**Films that contain bromine, calculated minimum direct gap and electron affinity**

The table lists minimum direct gap and electron affinity for 9 films that contain bromine, calculated with LDA in GPAW.

```
crystal,crystal structure,film,minimum direct gap (eV),electron affinity (eV)
Y3C2Br(11-20),P-3m1,7.2 Å,0.447,2.444
Zn2AsBr(11-20),R3m,10.1 Å,0.690,4.484
BaSrCuBrO2(11-20),R3m,6.1 Å,1.323,1.918
CsPbBr3(100),I4/mcm,11.9 Å,2.054,3.855
Na4Br2O(001),I4/mmm,21.8 Å,2.127,2.366
RbBr(110),CsCl type,11.2 Å,3.679,1.757
K2BrCl(10-10),R-3m,5.1 Å,3.769,1.889
Na2BrCl(11-20),R-3m,15.9 Å,3.910,2.307
LiBr(001),rock salt,8.1 Å,4.966,1.838
```

The largest electron affinity belongs to Zn2AsBr(11-20) (4.484 eV), the smallest to RbBr(110) (1.757 eV). As minimum direct gap rises, electron affinity mostly falls. Against this tendency, the minimum direct gap of Na4Br2O(001) exceeds that of BaSrCuBrO2(11-20) (2.127 eV against 1.323 eV), while its electron affinity is larger: 2.366 eV against 1.918 eV. Na2BrCl(11-20) likewise runs against the trend. Its minimum direct gap of 3.910 eV is larger than the 3.679 eV of RbBr(110), while its electron affinity of 2.307 eV is larger than the 1.757 eV of RbBr(110).